## Maximum gap near the Fermi level and change in volume per atom of point defects in crystals that contain boron

The table lists the maximum gap near the Fermi level and change in volume per atom of 11 point defects in crystals that contain boron, calculated with r2SCAN in VASP.

```
crystal    crystal structure                                                               defect  max. gap near the Fermi level (eV)  change in volume (%)
BPO4                     I-4                                                             12.5% Zn                               7.027                   3.8
BN               zinc blende                                           Al-doped, cell of 54 atoms                               4.812                   2.7
AlBN2                    R3m                                           Ge-doped, cell of 28 atoms                               3.575                   0.4
Al3BN4                 P-42m  Si-doped, +2.4% biaxial strain in the (001) plane, cell of 32 atoms                               2.740                   1.3
GaBN2                   P3m1                                           Sn-doped, cell of 48 atoms                               1.827                   1.9
CuBS2                  I-42d                                                               25% Zn                               1.736                   1.3
BAs              zinc blende                                                             6.25% Te                               1.331                   1.9
Al2B3N5                  R3m                                           Pb-doped, cell of 40 atoms                               1.284                   3.7
B6AsP5                    Cm                                                             6.67% Si                               1.225                   0.4
B3SbAs2                 P3m1                                           Sn-doped, cell of 24 atoms                               0.759                   2.3
Al3BAs2P2               P3m1                                           Zn-doped, cell of 32 atoms                               0.631                   2.5
```

The change in volume per atom does not vary in any consistent way with the maximum gap near the Fermi level among these crystals.